I calculated the minimum direct gap and effective electron mass of 19 crystals that contain zinc with GLLB-SC, running GPAW 26.7.0, and set out the values in the table below. The crystal structures used here had previously been relaxed with r2SCAN. Unlike the other columns, the mean atomic mass requires no calculation of the kind described here, since it is fixed by the formula.

| crystal | structure | minimum direct gap (eV) | electron mass (mₑ) | mean atomic mass (u) |
|---|---|---|---|---|
| MgHf2ZnO6 | R3 | 7.559 | 0.484 | 54 |
| MgZnSiO4 | C2/m | 6.023 | 0.429 | 26 |
| Mg5ZnO6 | P31m | 6.095 | 0.422 | 24 |
| Mg2ZnO3 | P-3m1 | 5.733 | 0.390 | 27 |
| Mg3Zn3Cd2O8 | Cm | 2.176 | 0.354 | 39 |
| MgZn3O4 | Pm | 2.976 | 0.298 | 36 |
| Zn2SnO4 | Imma | 2.763 | 0.269 | 45 |
| Zn2GeSnO6 | R3 | 3.923 | 0.259 | 42 |
| ZnSnO3 | Pnma | 3.147 | 0.233 | 46 |
| MgZnCd4S6 | P3m1 | 2.748 | 0.207 | 61 |
| ZnS | P6_3mc | 3.694 | 0.199 | 49 |
| Zn3HgS4 | P3m1 | 1.884 | 0.170 | 66 |
| Zn4TeSeS2 | P3m1 | 0.841 | 0.159 | 67 |
| MgZnTeSe | P3m1 | 1.197 | 0.141 | 74 |
| ZnHgS2 | Cm | 1.351 | 0.127 | 83 |
| ZnSe | P3m1 | 2.298 | 0.121 | 72 |
| MgZnCd4Te6 | Cm | 1.711 | 0.108 | 109 |
| Zn5HgTe6 | P3m1 | 0.947 | 0.073 | 108 |
| Zn2CdHgTe4 | Cm | 0.832 | 0.059 | 119 |

A higher mean atomic mass goes, in most cases, with a smaller effective electron mass. Consider MgHf2ZnO6 and MgZn3O4. The mean atomic mass is 54 u for MgHf2ZnO6 and 36 u for MgZn3O4, so MgHf2ZnO6 has the higher mean atomic mass. Its effective electron mass, however, is larger: 0.484 mₑ, as against 0.298 mₑ. Among the crystals that contain oxygen, of which there are 9, the effective electron mass averages 0.349 mₑ, while among the rest it averages 0.136 mₑ.